# The effective hole mass, density and mean nearest-neighbour distance of crystals of four elements

Calculations with PBE in VASP give the effective hole mass, density and mean nearest-neighbour distance for each of the 9 crystals of four elements in the table. Measured volumes are usually a little smaller than those from PBE, and measured densities correspondingly a little higher. The calculations say nothing about whether all of these crystals can be made. Some of them have so far only been described on paper.

```json
[
  {"crystal": "K2CuBr2Cl", "structure": "P3m1", "hole mass (mₑ)": 2.231, "density (g/cm³)": 3.224, "mean nearest-neighbour distance (Å)": 2.9621},
  {"crystal": "Cs2InAuI6", "structure": "Pmn2_1", "hole mass (mₑ)": 0.971, "density (g/cm³)": 4.771, "mean nearest-neighbour distance (Å)": 3.0600},
  {"crystal": "AlGaIn6Se8", "structure": "Amm2", "hole mass (mₑ)": 0.476, "density (g/cm³)": 5.009, "mean nearest-neighbour distance (Å)": 2.6425},
  {"crystal": "Mg2Cd3Hg3S8", "structure": "P222", "hole mass (mₑ)": 0.299, "density (g/cm³)": 5.043, "mean nearest-neighbour distance (Å)": 2.5135},
  {"crystal": "Zn6CdHgSe8", "structure": "Cm", "hole mass (mₑ)": 0.196, "density (g/cm³)": 5.509, "mean nearest-neighbour distance (Å)": 2.5068},
  {"crystal": "ZnCdBi4S8", "structure": "I-4", "hole mass (mₑ)": 1.346, "density (g/cm³)": 5.612, "mean nearest-neighbour distance (Å)": 2.5522},
  {"crystal": "Sc2ZrPbO6", "structure": "R32", "hole mass (mₑ)": 3.409, "density (g/cm³)": 6.093, "mean nearest-neighbour distance (Å)": 2.0655},
  {"crystal": "Ba2TaBiO6", "structure": "Fm-3m", "hole mass (mₑ)": 0.368, "density (g/cm³)": 7.702, "mean nearest-neighbour distance (Å)": 2.2526},
  {"crystal": "Ti3Pt3SiGe2", "structure": "C222_1", "hole mass (mₑ)": 0.679, "density (g/cm³)": 9.449, "mean nearest-neighbour distance (Å)": 2.5556}
]
```

With 9.449 g/cm³, the density of Ti3Pt3SiGe2 is the highest in the table. The density of K2CuBr2Cl, 3.224 g/cm³, is the lowest. As a tendency, a higher density goes with a smaller mean nearest-neighbour distance. A few crystals may depart from it. Compare Ti3Pt3SiGe2 with Zn6CdHgSe8: the density is higher for Ti3Pt3SiGe2 (9.449 g/cm³) than for Zn6CdHgSe8 (5.509 g/cm³), while the mean nearest-neighbour distance of Ti3Pt3SiGe2 (2.5556 Å) is larger than that of Zn6CdHgSe8 (2.5068 Å). This is an exception to the tendency.